In this exercise we look at 9 crystals that contain tin. For each one, the transverse speed of sound and longitudinal speed of sound were calculated with MACE-MPA-0, using MACE 0.3.16.

```
crystal	structure	transverse speed of sound (km/s)	longitudinal speed of sound (km/s)
CsSnI2Br	P4/mmm	1.409	2.645
HfTiSiSnO8	Pmmm	4.045	7.458
ZrSiSnC	Pmn2_1	2.508	4.763
ZrNi2Sn	P6_3/mmc	3.018	5.592
AgAuPd2Sn	P3m1	1.448	3.320
TiSiSn2O8	Cmm2	4.448	7.859
NiCuPdSn	Pmn2_1	2.053	4.420
CaSn2PbO6	P4/mmm	3.387	6.030
Cd2SiSnN4	Pc	2.930	5.704
```

Comparing the columns, crystals with a higher longitudinal speed of sound mostly have a higher transverse speed of sound as well. A departure from this is found for Cd2SiSnN4 and ZrNi2Sn. Although the longitudinal speed of sound of Cd2SiSnN4 is higher (5.704 km/s versus 5.592 km/s), its transverse speed of sound is lower (2.930 km/s versus 3.018 km/s). Splitting the table helps here. The 3 crystals that contain oxygen average 3.960 km/s in transverse speed of sound, while the rest average 2.228 km/s. Reading down the transverse speed of sound column, TiSiSn2O8 has the highest value at 4.448 km/s, and CsSnI2Br has the lowest at 1.409 km/s.